For 10 crystals that contain nickel, the density and mean nearest-neighbour distance were calculated with EAM in LAMMPS. The values are given below. The mean atomic mass is not a calculated result. It follows from the formula.

| crystal | structure | mean atomic mass (u) | density (g/cm³) | mean nearest-neighbour distance (Å) |
|---|---|---|---|---|
| Al4CoNi | P4/mmm | 38 | 4.2 | 2.431 |
| Fe3Ni5 | Pmm2 | 58 | 8.6 | 2.490 |
| FeNi3 | Cmmm | 58 | 8.7 | 2.498 |
| Ni5Cu3 | I4/mmm | 61 | 8.9 | 2.510 |
| ZrNi2 | cubic Laves | 70 | 8.6 | 2.562 |
| NiPt2 | CdI2 type | 150 | 18.3 | 2.597 |
| Co2NiAg | P4/mmm | 71 | 9.2 | 2.626 |
| Ta3Al4Ni2 | C222 | 85 | 8.9 | 2.652 |
| Zr2Ni | I4/mcm | 80 | 7.5 | 2.685 |
| NiW3 | Fm-3m | 153 | 16.8 | 2.697 |

A higher mean atomic mass tends to go with a larger mean nearest-neighbour distance, though not in every case. NiPt2 and Zr2Ni run against this. NiPt2 has the higher mean atomic mass (150 u against 80 u), but its mean nearest-neighbour distance, 2.597 Å, is smaller than the 2.685 Å of Zr2Ni. Mean nearest-neighbour distance: maximum for NiW3 (2.697 Å), minimum for Al4CoNi (2.431 Å).